This table contains calculated mean nearest-neighbour distance, density of states near the Fermi level and density for 9 crystals of two elements. Method: r2SCAN-L. Code: VASP. The mean atomic mass is not a calculated result. It follows from the chemical formula.

```json
[
  {"crystal": "Pt3Rh", "structure": "Cu3Au type", "mean nearest-neighbour distance (Å)": 2.79, "mean atomic mass (u)": 172, "DOS within 0.2 eV of the Fermi level (states/eV per atom)": 1.87, "density (g/cm³)": 18.701},
  {"crystal": "V7Cu", "structure": "Im-3m", "mean nearest-neighbour distance (Å)": 2.57, "mean atomic mass (u)": 53, "DOS within 0.2 eV of the Fermi level (states/eV per atom)": 1.41, "density (g/cm³)": 6.644},
  {"crystal": "NbPt", "structure": "Pmma", "mean nearest-neighbour distance (Å)": 2.80, "mean atomic mass (u)": 144, "DOS within 0.2 eV of the Fermi level (states/eV per atom)": 0.86, "density (g/cm³)": 14.534},
  {"crystal": "Ni3Sn", "structure": "Fm-3m", "mean nearest-neighbour distance (Å)": 2.56, "mean atomic mass (u)": 74, "DOS within 0.2 eV of the Fermi level (states/eV per atom)": 0.71, "density (g/cm³)": 9.526},
  {"crystal": "Zr2C", "structure": "CdI2 type", "mean nearest-neighbour distance (Å)": 2.31, "mean atomic mass (u)": 65, "DOS within 0.2 eV of the Fermi level (states/eV per atom)": 0.67, "density (g/cm³)": 6.199},
  {"crystal": "Ti2N", "structure": "rutile", "mean nearest-neighbour distance (Å)": 2.07, "mean atomic mass (u)": 37, "DOS within 0.2 eV of the Fermi level (states/eV per atom)": 0.49, "density (g/cm³)": 4.926},
  {"crystal": "NbSi2", "structure": "Cmcm", "mean nearest-neighbour distance (Å)": 2.51, "mean atomic mass (u)": 50, "DOS within 0.2 eV of the Fermi level (states/eV per atom)": 0.41, "density (g/cm³)": 5.461},
  {"crystal": "MoN", "structure": "P6_3/mmc", "mean nearest-neighbour distance (Å)": 2.17, "mean atomic mass (u)": 55, "DOS within 0.2 eV of the Fermi level (states/eV per atom)": 0.39, "density (g/cm³)": 9.027},
  {"crystal": "NbN", "structure": "NiAs type", "mean nearest-neighbour distance (Å)": 2.22, "mean atomic mass (u)": 53, "DOS within 0.2 eV of the Fermi level (states/eV per atom)": 0.19, "density (g/cm³)": 8.276}
]
```

A higher density mostly goes with a higher mean atomic mass in these crystals. The trend does not hold for NbN relative to Zr2C: density 8.276 g/cm³ against 6.199 g/cm³, mean atomic mass 53 u against 65 u. The crystal with the higher density thus has the lower mean atomic mass. Density is the mean atomic mass divided by the volume per atom. For Zr2C the volume per atom is 17.4 Å³, for NbN it is 10.7 Å³. This difference outweighs the heavier atoms of Zr2C, so Zr2C is the less dense crystal. The density ranges from 4.926 g/cm³ for Ti2N to 18.701 g/cm³ for Pt3Rh.